For 12 crystals of space group Amm2, the volume per atom and minimum direct gap were calculated with vdW-DF-cx using SIESTA, and the results are collected in the following table. As for the mean atomic mass, it follows from the formula rather than from the calculations.

| crystal | volume per atom (Å³) | mean atomic mass (u) | minimum direct gap (eV) |
|---|---|---|---|
| AlBN2 | 10.24 | 16 | 3.1 |
| TiPN3 | 12.94 | 24 | 0.5 |
| ZnSiO3 | 12.91 | 28 | 3.1 |
| CrMoO6 | 13.73 | 30 | 2.0 |
| MgZn3O4 | 12.03 | 36 | 1.3 |
| ZnGeO3 | 14.25 | 37 | 1.5 |
| CrWO6 | 13.40 | 41 | 1.8 |
| ZnSnO3 | 16.72 | 46 | 0.5 |
| NaLaHf2O6 | 13.63 | 61 | 3.7 |
| SnPbO3 | 14.30 | 75 | 1.6 |
| CsPbF3 | 22.50 | 79 | 3.1 |
| BaHf2PbO6 | 14.34 | 80 | 3.7 |

A tendency can be seen for the mean atomic mass to be higher in crystals whose volume per atom is larger. For TiPN3 and MgZn3O4 the tendency does not hold. With 12.94 Å³, the volume per atom of TiPN3 is larger than the 12.03 Å³ of MgZn3O4, yet its mean atomic mass, 24 u, is lower than 36 u.

Further, the mean atomic mass of CrMoO6 (30 u) is lower than that of CrWO6 (41 u), even though CrMoO6 has the larger volume per atom of the two, with 13.73 Å³ against 13.40 Å³. With 22.50 Å³, CsPbF3 shows the largest volume per atom of the set, whereas AlBN2, at 10.24 Å³, shows the smallest volume per atom. The 3 crystals that contain lead have a mean volume per atom of 17.05 Å³, the others one of 13.32 Å³.